## Computed effective hole mass and minimum direct gap, sheets that contain zirconium

For each of 8 sheets that contain zirconium, the effective hole mass and minimum direct gap were calculated with GLLB-SC using GPAW 26.7.0 and are given in the table below. Structural relaxation was done separately, with PBE+D3(BJ), prior to these calculations.

```
crystal,form,hole mass (mₑ),minimum direct gap (eV)
ZrBrN,2 layers,0.584,3.51
ZrS2,single layer,0.315,2.97
ZrHfS4,2 layers,0.314,2.16
ZrHf3S8,single layer,0.301,2.29
ZrSeS,single layer,0.256,2.19
ZrHfSe2S2,single layer,0.226,1.46
ZrHfSe4,single layer,0.213,1.14
ZrGeTe4,single layer,0.200,1.25
```

- Most crystals with a larger effective hole mass also show a larger minimum direct gap.
- The tendency does not hold for ZrHfS4 and ZrHf3S8. Although ZrHfS4 has the larger effective hole mass, 0.314 mₑ against 0.301 mₑ, its minimum direct gap of 2.16 eV is smaller than the 2.29 eV of ZrHf3S8.
- The 3 crystals that contain selenium have a mean effective hole mass of 0.232 mₑ. The others average 0.343 mₑ.
- Of all entries, ZrBrN has the largest effective hole mass (0.584 mₑ). The smallest belongs to ZrGeTe4 (0.200 mₑ).